Calculated values of density of states near the Fermi level, outward shift of the neighbours and maximum shift of a host atom are given for 19 lithium vacancies. All calculations were carried out in VASP at the r2SCAN level.

```json
[
  {"crystal": "LiPb", "crystal structure": "CsCl type", "defect": "Li vacancy, cell of 31 atoms", "DOS within 0.4 eV of the Fermi level (states/eV per atom)": 0.34, "mean outward shift of neighbours (Å)": -0.089, "max. shift of a host atom (Å)": 0.09},
  {"crystal": "LiHg", "crystal structure": "CsCl type", "defect": "Li vacancy, cell of 31 atoms", "DOS within 0.4 eV of the Fermi level (states/eV per atom)": 0.30, "mean outward shift of neighbours (Å)": -0.076, "max. shift of a host atom (Å)": 0.08},
  {"crystal": "Li2AuGe", "crystal structure": "F-43m", "defect": "Li vacancy (next to 4 Au and 4 Li), cell of 31 atoms", "DOS within 0.4 eV of the Fermi level (states/eV per atom)": 0.26, "mean outward shift of neighbours (Å)": -0.238, "max. shift of a host atom (Å)": 0.49},
  {"crystal": "LiIn2Pt", "crystal structure": "Heusler", "defect": "Li vacancy, cell of 31 atoms", "DOS within 0.4 eV of the Fermi level (states/eV per atom)": 0.24, "mean outward shift of neighbours (Å)": -0.090, "max. shift of a host atom (Å)": 0.09},
  {"crystal": "Ba3LiN", "crystal structure": "P6_3/mmc", "defect": "Li vacancy, cell of 29 atoms", "DOS within 0.4 eV of the Fermi level (states/eV per atom)": 0.76, "mean outward shift of neighbours (Å)": 0.010, "max. shift of a host atom (Å)": 0.09},
  {"crystal": "LiMg2Pt", "crystal structure": "Heusler", "defect": "Li vacancy, cell of 31 atoms", "DOS within 0.4 eV of the Fermi level (states/eV per atom)": 0.33, "mean outward shift of neighbours (Å)": -0.101, "max. shift of a host atom (Å)": 0.10},
  {"crystal": "LiMgSb", "crystal structure": "half-Heusler", "defect": "Li vacancy, cell of 23 atoms", "DOS within 0.4 eV of the Fermi level (states/eV per atom)": 0.24, "mean outward shift of neighbours (Å)": -0.225, "max. shift of a host atom (Å)": 0.53},
  {"crystal": "Li5Tl2", "crystal structure": "R-3m", "defect": "Li vacancy (site 1 of 3), cell of 27 atoms", "DOS within 0.4 eV of the Fermi level (states/eV per atom)": 0.34, "mean outward shift of neighbours (Å)": -0.032, "max. shift of a host atom (Å)": 0.15},
  {"crystal": "Li2Si", "crystal structure": "R-3m", "defect": "Li vacancy (13-fold site), cell of 23 atoms", "DOS within 0.4 eV of the Fermi level (states/eV per atom)": 0.17, "mean outward shift of neighbours (Å)": -0.041, "max. shift of a host atom (Å)": 0.19},
  {"crystal": "Li2CdGe", "crystal structure": "Heusler", "defect": "Li vacancy, cell of 31 atoms", "DOS within 0.4 eV of the Fermi level (states/eV per atom)": 0.28, "mean outward shift of neighbours (Å)": -0.229, "max. shift of a host atom (Å)": 0.44},
  {"crystal": "LiCoAs", "crystal structure": "P4/nmm", "defect": "Li vacancy, cell of 23 atoms", "DOS within 0.4 eV of the Fermi level (states/eV per atom)": 0.62, "mean outward shift of neighbours (Å)": 0.002, "max. shift of a host atom (Å)": 0.10},
  {"crystal": "Li3Pb", "crystal structure": "Fm-3m", "defect": "Li vacancy (next to 8 Li), cell of 31 atoms", "DOS within 0.4 eV of the Fermi level (states/eV per atom)": 0.33, "mean outward shift of neighbours (Å)": -0.139, "max. shift of a host atom (Å)": 0.14},
  {"crystal": "Li3Sb", "crystal structure": "Cu3Au type", "defect": "Li vacancy (site 2 of 2), cell of 31 atoms", "DOS within 0.4 eV of the Fermi level (states/eV per atom)": 0.38, "mean outward shift of neighbours (Å)": -0.025, "max. shift of a host atom (Å)": 0.20},
  {"crystal": "Li2AlAg", "crystal structure": "F-43m", "defect": "Li vacancy (next to 4 Ag and 4 Li), cell of 31 atoms", "DOS within 0.4 eV of the Fermi level (states/eV per atom)": 0.32, "mean outward shift of neighbours (Å)": -0.123, "max. shift of a host atom (Å)": 0.23},
  {"crystal": "Li2InAg", "crystal structure": "F-43m", "defect": "Li vacancy (next to 4 In and 4 Li), cell of 31 atoms", "DOS within 0.4 eV of the Fermi level (states/eV per atom)": 0.33, "mean outward shift of neighbours (Å)": -0.122, "max. shift of a host atom (Å)": 0.16},
  {"crystal": "Li3In", "crystal structure": "I4/mmm", "defect": "Li vacancy (site 2 of 2), cell of 31 atoms", "DOS within 0.4 eV of the Fermi level (states/eV per atom)": 0.37, "mean outward shift of neighbours (Å)": -0.040, "max. shift of a host atom (Å)": 0.08},
  {"crystal": "Li2Ga", "crystal structure": "Cmcm", "defect": "Li vacancy (8-fold site), cell of 35 atoms", "DOS within 0.4 eV of the Fermi level (states/eV per atom)": 0.25, "mean outward shift of neighbours (Å)": -0.274, "max. shift of a host atom (Å)": 0.68},
  {"crystal": "Ba2LiOsO6", "crystal structure": "Fm-3m", "defect": "Li vacancy, cell of 39 atoms", "DOS within 0.4 eV of the Fermi level (states/eV per atom)": 0.47, "mean outward shift of neighbours (Å)": 0.052, "max. shift of a host atom (Å)": 0.05},
  {"crystal": "Li5Sn2", "crystal structure": "R-3m", "defect": "Li vacancy (next to 4 Li and 4 Sn), cell of 27 atoms", "DOS within 0.4 eV of the Fermi level (states/eV per atom)": 0.17, "mean outward shift of neighbours (Å)": -0.197, "max. shift of a host atom (Å)": 0.42}
]
```

In general, a higher density of states near the Fermi level goes with a larger outward shift of the neighbours in this table, although the relation does not hold for every pair. An exception to this tendency is the Li vacancy in Li3Pb: its density of states near the Fermi level is higher than that of the Li vacancy in Li2Si (0.33 states/eV per atom against 0.17 states/eV per atom), yet its outward shift of the neighbours is smaller (-0.139 Å against -0.041 Å).